This table gives band gaps for 9 crystals of space group P3m1. Calculations done in Quantum ESPRESSO at the PBEsol+D3(BJ) level. Crystal structures: relaxed with PBE+D3(BJ) first. The values here were calculated on those. Mean atomic mass here is a formula value, not an output of the runs.

```
crystal,mean atomic mass (u),band gap (eV)
Ga2In2Se3S,80,0.31
CdHgAsI,129,0.00
Al4SeS3,35,1.19
Al4TeSeS2,47,0.28
In4SeS3,79,0.54
In2SeS,85,0.38
In2Se3,93,0.00
Ga4TeSe2S,75,0.50
Ga4SeS3,57,1.28
```

As band gap goes up, mean atomic mass mostly goes down. A few rows do not fit. Not all pairs follow. For In4SeS3, band gap is 0.54 eV and mean atomic mass is 79 u. For Al4TeSeS2, band gap is 0.28 eV and mean atomic mass is 47 u. So the larger band gap comes with the higher mean atomic mass here. Al4SeS3 1.19 eV, Ga4SeS3 1.28 eV, In4SeS3 0.54 eV. Going down the group, band gap changes direction along the way. Measured band gaps are usually larger than those from PBEsol+D3(BJ). Not all of these crystals may be possible to make. Calculations of this kind cannot tell. Some are only known on paper.